### Values of density, volume per atom and phonon-limited electron mobility at 300 K in crystals that contain hafnium

Calculations with r2SCAN, run in VASP, provide the density, volume per atom and phonon-limited electron mobility at 300 K of the 10 crystals that contain hafnium below. Mobilities combine HSE06 bands (VASP) with GGA electron–phonon couplings (Quantum ESPRESSO).

| crystal | structure | density (g/cm³) | volume per atom (Å³) | electron mobility at 300 K (cm²/(V s)) |
|---|---|---|---|---|
| HfTiN2O | I4mm | 5.7 | 15.7 | 148.8 |
| HfGeO3 | R3m | 7.1 | 13.9 | 51.4 |
| HfPdGe | half-Heusler | 10.5 | 18.8 | 148.7 |
| HfAl2Ru | F-43m | 8.9 | 15.6 | 355.3 |
| HfInAu | half-Heusler | 12.3 | 22.1 | 428.4 |
| HfSnS4 | I-4 | 4.0 | 29.2 | 45.4 |
| HfSiC2 | P6_3mc | 7.3 | 13.1 | 260.6 |
| HfGaAu | half-Heusler | 12.3 | 20.0 | 331.3 |
| HfRhAs | half-Heusler | 10.8 | 18.3 | 415.6 |
| HfIrSb | half-Heusler | 13.1 | 20.8 | 428.6 |

A higher phonon-limited electron mobility at 300 K generally goes along with a higher density in this table, although the trend is not strict. One exception involves HfSiC2 and HfPdGe. The phonon-limited electron mobility at 300 K of HfSiC2 (260.6 cm²/(V s)) exceeds that of HfPdGe (148.7 cm²/(V s)), while its density (7.3 g/cm³) is lower than that of HfPdGe (10.5 g/cm³). The phonon-limited electron mobility at 300 K hardly differs between HfTiN2O and HfPdGe, at 148.8 cm²/(V s) and 148.7 cm²/(V s), while the density differs clearly, at 5.7 g/cm³ and 10.5 g/cm³.